**A table of crystals of space group Cm with their mean nearest-neighbour distance, density of states near the Fermi level and formation energy**

For 9 crystals of space group Cm, the mean nearest-neighbour distance, density of states near the Fermi level and formation energy given below were calculated with r2SCAN using VASP 6.6.1. Unlike the other columns, the mean atomic mass comes directly from the formula, not from the calculations.

```
crystal     mean atomic mass (u)  mean nearest-neighbour distance (Å)  DOS within 0.2 eV of the Fermi level (states/eV per atom)  formation energy (eV/atom)
Zr2VWN4                     59.2                               2.1658                                                      0.391                      -1.121
Zr2WMoN4                    64.8                               2.2050                                                      0.288                      -1.007
TiTa3Nb2C3                  90.3                               2.1684                                                      0.351                      -0.700
VWN                         82.9                               2.0103                                                      0.702                      -0.614
Nb3WC2                      81.1                               2.1606                                                      0.394                      -0.502
B4SbN3                      25.9                               1.5735                                                      0.203                      -0.356
Ga4AsN3                     49.5                               2.0271                                                      0.059                      -0.306
WMoSi2Ge2                   80.2                               2.6065                                                      0.092                      -0.160
GeSn3Pb4                   157.2                               2.8067                                                      0.167                       0.148
```

Among these crystals, Ga4AsN3 has the lowest density of states near the Fermi level, 0.059 states/eV per atom, while that of VWN is highest, 0.702 states/eV per atom. A higher density of states near the Fermi level tends to go with a lower formation energy in this table. For Nb3WC2 and Zr2WMoN4, the density of states near the Fermi level is 0.394 states/eV per atom and 0.288 states/eV per atom, and the formation energy is -0.502 eV/atom and -1.007 eV/atom. Here the crystal with the higher density of states near the Fermi level has the higher formation energy, against the tendency.